For 8 sheets that contain fluorine, the mean nearest-neighbour distance and band gap were calculated with PBE. The calculations were done in the unnamed code. The table shows the results.

```
crystal	mean nearest-neighbour distance (Å)	band gap (eV)
Cr2InFeO4F4	2.009	0.0
BaCa3Bi4S8F4	2.529	0.7
V2Br3ClF2	2.242	0.0
Al2Cl5F	2.164	5.3
AlF3	1.839	8.4
V2Br3Cl2F	2.285	0.0
Ba3CaBi4S8F4	2.562	0.6
V2Br3F3	2.202	0.0
```

In this table, the band gap and the mean nearest-neighbour distance are not clearly related. I split the table into two groups. The 3 crystals that contain vanadium have a mean band gap of 0.0 eV. For the rest, the mean is 3.0 eV.